**Calculated density, band gap and volume per atom of crystals that contain nitrogen**

For 7 crystals that contain nitrogen, the density, band gap and volume per atom were calculated with PBE using the unnamed plane-wave code, and the results are gathered in the following table. Whereas the other quantities were calculated, the mean atomic mass is obtained directly from the formula of each crystal.

```
crystal           mean atomic mass (u)  density (g/cm³)  band gap (eV)  volume per atom (Å³)
GaAl3N4 (P4/mmm)                    26              4.9           2.33                     9
Sc3AlN4 (P4/mmm)                    27              4.2           0.16                    11
Al3InN4 (Pm-3m)                     31              5.3           1.88                    10
Zn2Si3N3 (P-3m1)                    32              3.5           0.00                    15
CaGe2N3 (Cmc2_1)                    38              4.5           0.00                    14
Ga2InN3 (R-3m)                      49              5.1           0.00                    16
AlIn2N3 (P1)                        50              5.9           0.80                    14
```

Broadly speaking, the volume per atom falls as the band gap rises in this set, so that crystals with a larger band gap mostly show a smaller volume per atom. An exception can be seen in AlIn2N3 compared with Sc3AlN4, since AlIn2N3 has a larger band gap (0.80 eV as opposed to 0.16 eV) but a larger volume per atom (14 Å³ as opposed to 11 Å³). The mean band gap is 1.29 eV among the 4 crystals that contain aluminium and 0.00 eV among those that do not. With PBE, band gaps generally come out smaller than in measurements.